Crystals of two elements compared by density of states near the Fermi level and Fermi velocity

Here we compare 14 crystals of two elements. We calculate their density of states near the Fermi level and Fermi velocity with AM05, using VASP. Before these calculations, we relax the crystal structures with PBE. The formula fixes the mean atomic mass, so no calculation enters it.

| crystal | structure | mean atomic mass (u) | DOS within 0.2 eV of the Fermi level (states/eV per atom) | mean Fermi velocity (×10⁵ m/s) |
|---|---|---|---|---|
| Ti2Ni | antifluorite | 51 | 1.87 | 2.10 |
| CoPd | C2/m | 83 | 1.23 | 2.60 |
| Fe3Pd | Cu3Au type | 68 | 1.15 | 2.79 |
| CuO | P4_2/mmc | 40 | 0.56 | 2.94 |
| FeCo3 | P4/mmm | 58 | 1.11 | 2.99 |
| TiAl | P4/mmm | 37 | 0.93 | 3.66 |
| NbC | NiAs type | 52 | 0.49 | 4.13 |
| MoC | WC type | 54 | 0.22 | 5.54 |
| Na3Sb | Pmm2 | 48 | 0.27 | 6.50 |
| ZnNi | P4/mmm | 62 | 0.31 | 6.98 |
| TiN | rock salt | 31 | 0.42 | 7.04 |
| NbMo | Cmmm | 94 | 0.65 | 7.41 |
| In3Sb | Pmm2 | 117 | 0.50 | 8.33 |
| Ag3Sb | Pmm2 | 111 | 0.29 | 9.34 |

Ag3Sb has the highest Fermi velocity in the table, 9.34 ×10⁵ m/s, and Ti2Ni has the lowest Fermi velocity, 2.10 ×10⁵ m/s. Crystals with a higher Fermi velocity mostly have a lower density of states near the Fermi level. The tendency fails for In3Sb against MoC: the Fermi velocity of In3Sb is higher (8.33 ×10⁵ m/s versus 5.54 ×10⁵ m/s), and still its density of states near the Fermi level is higher (0.50 states/eV per atom versus 0.22 states/eV per atom). We find a further counterexample in NbMo and NbC. The Fermi velocity of NbMo is higher (7.41 ×10⁵ m/s compared with 4.13 ×10⁵ m/s), but the density of states near the Fermi level of NbMo is higher than that of NbC, at 0.65 states/eV per atom against 0.49 states/eV per atom. The mean Fermi velocity comes to 8.06 ×10⁵ m/s for the 3 crystals that contain antimony, against 4.38 ×10⁵ m/s for the rest.